### Table of maximum atomic spin moment and degree of spin polarisation near the Fermi level for crystals that contain nitrogen

We have now calculated the maximum atomic spin moment and degree of spin polarisation near the Fermi level for 10 crystals that contain nitrogen, using LAK in VASP 6.6.1, and the results are collected in the table. For the geometry, we relied on structures relaxed earlier with PBE. The mean atomic mass needs no calculation, since the formula fixes it.

```
crystal	structure	max. spin moment of an atom (μB)	mean atomic mass (u)	degree of spin polarisation (%)
HfNbCrN3	I4mm	2.971	60.90	1
Mn6PtIrN2	P4/mmm	3.627	74.49	4
FeMo3N4	P2/m	3.425	49.97	9
TaCrN2	P4/mmm	2.977	65.24	21
VNi3N	Pm-3m	2.222	48.21	21
Mn6PtRuN2	P4/mmm	3.565	65.38	23
ZrTiN2	P-6m2	0.538	41.78	28
HfCrN2	P4/mmm	3.049	64.62	38
ZrVN2	P4/mmm	1.923	42.55	48
NbCrN2	P-6m2	1.099	43.23	85
```

As a rough rule here, the higher the mean atomic mass, the larger the maximum atomic spin moment. Compare TaCrN2 with FeMo3N4. The mean atomic mass is higher for TaCrN2 (65.24 u against 49.97 u), but the maximum atomic spin moment of TaCrN2 is smaller (2.977 μB against 3.425 μB). Keep in mind that these results say nothing about whether every crystal here can actually be made. Some exist only on paper.